For 16 crystals that contain silicon we collect here the formation energy and mean nearest-neighbour distance, obtained from calculations with SevenNet-0 in SevenNet. The mean atomic mass is included for reference. It comes from the formula, not from the calculations.

| crystal | structure | formation energy (eV/atom) | mean nearest-neighbour distance (Å) | mean atomic mass (u) |
|---|---|---|---|---|
| Pd8SiPb3 | P-6m2 | −0.2983 | 2.64 | 125.1 |
| Mo2SiGe | Heusler | −0.3818 | 2.68 | 73.2 |
| SiGe4 | C2/m | −0.0131 | 2.44 | 63.7 |
| GaSi | rock salt | 0.1430 | 2.60 | 48.9 |
| SrSi2 | I4_1/amd | −0.3874 | 2.60 | 47.9 |
| SiGe5Sn3C9 | P31m | 0.5306 | 2.02 | 47.5 |
| Zr2TiMoSi8 | P2 | −0.5726 | 2.57 | 45.9 |
| HfSi2N4 | I-42d | −1.1871 | 1.80 | 41.5 |
| CoSi2 | Cmce | −0.4246 | 2.36 | 38.4 |
| SnSiO4 | R-3m | −2.0379 | 1.69 | 35.1 |
| ZnGa2SiO6 | P4/mmm | −0.9885 | 1.96 | 32.9 |
| Si2GeSnO8 | P3 | −2.1536 | 1.69 | 31.3 |
| ZnSiO3 | C2/m | −2.0865 | 1.78 | 28.3 |
| ZrSi2O6 | C2 | −2.9353 | 1.67 | 27.0 |
| Si7SnC8 | R3m | −0.0728 | 1.91 | 25.7 |
| Li2Al2Si3GeO12 | P1 | −2.6377 | 1.71 | 20.8 |

Crystals with a higher mean atomic mass mostly show a larger mean nearest-neighbour distance too, even if a few do not follow this pattern. One exception is SnSiO4: its mean atomic mass of 35.1 u is higher than that of Si7SnC8 (25.7 u), but its mean nearest-neighbour distance, 1.69 Å, is smaller than the 1.91 Å of Si7SnC8. Although SrSi2 and SiGe5Sn3C9 share nearly the same mean atomic mass (47.9 u versus 47.5 u), they differ clearly in mean nearest-neighbour distance, at 2.60 Å and 2.02 Å.

It should be kept in mind that some of these crystals exist only on paper. The calculations do not show whether each of them can actually be made.